# Calculated Poisson's ratio and formation energy of crystals of space group R3m that contain selenium

This table gives calculated Poisson's ratio and formation energy for 9 crystals of space group R3m that contain selenium. The method is PET-OMat-S, and the calculations were done in UPET.

| crystal | Poisson's ratio | formation energy (eV/atom) |
|---|---|---|
| BeCd4Te4Se | 0.3294 | −0.42 |
| ZnInAsSe | 0.2902 | −0.43 |
| Zn3Hg2Se3S2 | 0.3190 | −0.48 |
| ZnAl4As4Se | 0.2528 | −0.52 |
| Pb7Se3S4 | 0.2791 | −0.56 |
| TaCu3SeS3 | 0.2401 | −0.61 |
| MgCd4SeS4 | 0.3499 | −0.79 |
| Mg7Te5Se2 | 0.3479 | −0.97 |
| Lu3AsSe3 | 0.2747 | −1.47 |

At one end of the formation energy column stands BeCd4Te4Se with −0.42 eV/atom. At the other end stands Lu3AsSe3 with −1.47 eV/atom. Between the Poisson's ratio and the formation energy, this table shows no clear connection. Crystals that contain zinc, 3 in all, average −0.48 eV/atom in formation energy, against −0.80 eV/atom for the rest.